Volume per atom, shear modulus and bulk modulus of crystals that contain arsenic

The volume per atom, shear modulus and bulk modulus of 9 crystals that contain arsenic are shown below. They were computed with MACE at the MACE-MPA-0 level.

```json
[
  {"crystal": "TaAs", "structure": "I4_1md", "volume per atom (Å³)": 17.5, "shear modulus (GPa)": 130, "bulk modulus (GPa)": 200},
  {"crystal": "Al2In3As3N2", "structure": "Cm", "volume per atom (Å³)": 20.2, "shear modulus (GPa)": 27, "bulk modulus (GPa)": 78},
  {"crystal": "Al3Ga3As4N2", "structure": "P3m1", "volume per atom (Å³)": 18.9, "shear modulus (GPa)": 27, "bulk modulus (GPa)": 75},
  {"crystal": "Al2GaIn2As5", "structure": "C2", "volume per atom (Å³)": 25.8, "shear modulus (GPa)": 27, "bulk modulus (GPa)": 63},
  {"crystal": "In4As3P", "structure": "Pc", "volume per atom (Å³)": 28.8, "shear modulus (GPa)": 23, "bulk modulus (GPa)": 57},
  {"crystal": "Al6Sb5As", "structure": "Cm", "volume per atom (Å³)": 28.7, "shear modulus (GPa)": 26, "bulk modulus (GPa)": 55},
  {"crystal": "Al3Ga2Sb4As", "structure": "R3m", "volume per atom (Å³)": 28.5, "shear modulus (GPa)": 26, "bulk modulus (GPa)": 53},
  {"crystal": "Ga2In2SbAs2P", "structure": "Pm", "volume per atom (Å³)": 27.4, "shear modulus (GPa)": 24, "bulk modulus (GPa)": 53},
  {"crystal": "Al3In3Bi2SbAs3", "structure": "Cm", "volume per atom (Å³)": 30.3, "shear modulus (GPa)": 13, "bulk modulus (GPa)": 41}
]
```

Al3In3Bi2SbAs3 has the largest volume per atom in the table (30.3 Å³). The smallest belongs to TaAs (17.5 Å³). The table shows a tendency. The larger the volume per atom, the lower the shear modulus, in most cases. Al6Sb5As and Ga2In2SbAs2P are an exception. Al6Sb5As has the larger volume per atom (28.7 Å³ against 27.4 Å³). Yet its shear modulus is higher, at 26 GPa against 24 GPa. The 4 crystals that contain antimony have a mean volume per atom of 28.7 Å³. The others have a mean of 22.2 Å³.